This table lists the volume per atom and density of 10 crystals of space group P4/mmm that contain carbon, which I calculated with PET-OMat-S in UPET 0.3.1. Unlike the other columns, the mean atomic mass needs no calculation beyond the formula.

<table>
<tr><th>crystal</th><th>mean atomic mass (u)</th><th>volume per atom (Å³)</th><th>density (g/cm³)</th></tr>
<tr><td>Re6GeSnC2</td><td>133</td><td>14.1</td><td>15.75</td></tr>
<tr><td>HfCrC2</td><td>64</td><td>10.9</td><td>9.71</td></tr>
<tr><td>Mn2FeSnC</td><td>59</td><td>11.6</td><td>8.47</td></tr>
<tr><td>Zr2In2CN3</td><td>58</td><td>12.9</td><td>7.48</td></tr>
<tr><td>Mn6GeSnC2</td><td>54</td><td>11.4</td><td>7.91</td></tr>
<tr><td>Ga2Fe6C</td><td>54</td><td>11.3</td><td>7.97</td></tr>
<tr><td>Zr2CN</td><td>52</td><td>12.6</td><td>6.88</td></tr>
<tr><td>TiNb3CN3</td><td>48</td><td>10.8</td><td>7.29</td></tr>
<tr><td>Cr2CN</td><td>33</td><td>8.7</td><td>6.20</td></tr>
<tr><td>TiAlC2</td><td>25</td><td>10.0</td><td>4.10</td></tr>
</table>

As a rule, the mean atomic mass is higher where the volume per atom is larger, though not in every case. Against this tendency, the mean atomic mass of Zr2CN (52 u) is lower than that of HfCrC2 (64 u), although Zr2CN has a larger volume per atom (12.6 Å³ against 10.9 Å³).